Computed minimum direct gap and volume per atom of crystals that contain zinc

We calculated the minimum direct gap and volume per atom of 9 crystals that contain zinc with PBEsol, using GPAW 26.7.0, and collected the results in the table below. The mean atomic mass needs no calculation of this kind, since the formula fixes it.

| crystal | minimum direct gap (eV) | volume per atom (Å³) | mean atomic mass (u) |
|---|---|---|---|
| Mg3ZnSi2O8 (R-3m) | 3.6 | 9.544 | 23 |
| ZnSiO3 (R3m) | 2.4 | 9.470 | 28 |
| Zn3SeS2 (I-4m2) | 1.7 | 20.224 | 57 |
| ZnGeN2 (R-3m) | 1.0 | 9.481 | 42 |
| MgZnCd2Se4 (Cm) | 1.0 | 26.067 | 79 |
| MgZnPI (P3m1) | 0.8 | 27.801 | 62 |
| Zn2CdHgTe4 (Cm) | 0.5 | 30.796 | 119 |
| ScZnInC2 (P-4m2) | 0.4 | 14.991 | 50 |
| Zn2CdO3 (Cmc2_1) | 0.2 | 13.036 | 49 |

There is a tendency for a larger volume per atom to come with a higher mean atomic mass, with some exceptions. For Mg3ZnSi2O8 against ZnSiO3 it works the other way: the larger volume per atom belongs to Mg3ZnSi2O8 (9.544 Å³ against 9.470 Å³), but the mean atomic mass of Mg3ZnSi2O8 is lower (23 u against 28 u).

The volume per atom is largest for Zn2CdHgTe4 (30.796 Å³) and smallest for ZnSiO3 (9.470 Å³). The 3 crystals that contain oxygen have a mean volume per atom of 10.683 Å³, compared with 21.560 Å³ for the others.